### Outward shift of the neighbours, maximum atomic spin moment, maximum shift of a host atom and defect formation energy across oxygen vacancies in crystals that contain oxygen

The numbers below are calculated, not measured. They give outward shift of the neighbours, maximum atomic spin moment, maximum shift of a host atom and defect formation energy for 8 oxygen vacancies in crystals that contain oxygen, from PBE runs in VASP 6.6.1.

```
crystal    crystal structure                                     defect  mean outward shift of neighbours (Å)  max. spin moment of an atom (μB)  max. shift of a host atom (Å)  defect formation energy (eV)
KCoO2                  I-42d                O vacancy, cell of 31 atoms                                  0.32                              2.21                            0.5                          2.62
MgZn2CdO4               P3m1  O vacancy (site 3 of 8), cell of 47 atoms                                 -0.17                              0.00                            0.3                          3.83
Cu4O3               I4_1/amd  O vacancy (site 1 of 2), cell of 27 atoms                                 -0.10                              0.20                            0.3                          0.81
LiCrO2                  C2/m                O vacancy, cell of 31 atoms                                  0.04                              2.83                            0.1                          4.69
Ba2MgReO6              Fm-3m                O vacancy, cell of 29 atoms                                  0.07                              1.52                            0.1                          4.92
NiO                     R-3m                O vacancy, cell of 27 atoms                                 -0.11                              1.35                            0.1                          1.12
Na5CoSO2              P4/mmm                O vacancy, cell of 35 atoms                                 -0.11                              1.91                            0.1                          5.65
Mg4MnO5                 R-3m  O vacancy (site 3 of 3), cell of 39 atoms                                  0.02                              4.43                            0.0                          6.62
```

Of all these crystals, the O vacancy in Mg4MnO5 has the highest defect formation energy and the O vacancy in Cu4O3 the lowest. The values are 6.62 eV and 0.81 eV. There is a rough inverse trend. A higher defect formation energy mostly comes with a smaller maximum shift of a host atom. The O vacancy in MgZn2CdO4 and the O vacancy in NiO go against this. The O vacancy in MgZn2CdO4 has the higher defect formation energy of the two (3.83 eV against 1.12 eV), but its maximum shift of a host atom is larger: 0.3 Å against 0.1 Å. I split the table. The 3 crystals that contain magnesium average 5.12 eV in defect formation energy. The remaining ones average 2.98 eV.